# Bulk modulus, shear modulus and mean nearest-neighbour distance of crystals of space group P-6m2

We calculated the bulk modulus, shear modulus and mean nearest-neighbour distance of 14 crystals of space group P-6m2 with PET-MAD-S 1.6. The calculations used UPET 0.3.1. The table gives the results.

```
crystal      bulk modulus (GPa)  shear modulus (GPa)  mean nearest-neighbour distance (Å)
HfTiN2                      234                189.2                                 2.18
Zr3HfNb4N8                  243                176.4                                 2.23
Hf2Mo2CN3                   276                171.8                                 2.22
TaMoC2                      252                161.9                                 2.21
HfMo5N6                     280                139.6                                 2.17
Sc5GaN6                     159                 70.0                                 2.12
Ti12GaIn2Sn                 117                 48.8                                 2.88
Mg6AuPt                      66                 25.4                                 2.88
InAu2Sb                      84                 24.9                                 2.83
Ge2Pb                        49                 22.0                                 2.57
AlAg                         90                 20.5                                 2.79
ScZn2Te3F                    68                 16.0                                 2.68
MgCuSe2                      60                 14.5                                 2.53
K6BiSb                       12                  7.6                                 3.57
```

The mean nearest-neighbour distance is largest for K6BiSb, at 3.57 Å, and smallest for Sc5GaN6, at 2.12 Å. In most cases, a larger mean nearest-neighbour distance goes with a lower bulk modulus. Ti12GaIn2Sn and MgCuSe2 go against this trend. The mean nearest-neighbour distance of Ti12GaIn2Sn is larger (2.88 Å against 2.53 Å). Yet its bulk modulus is higher: 117 GPa against 60 GPa.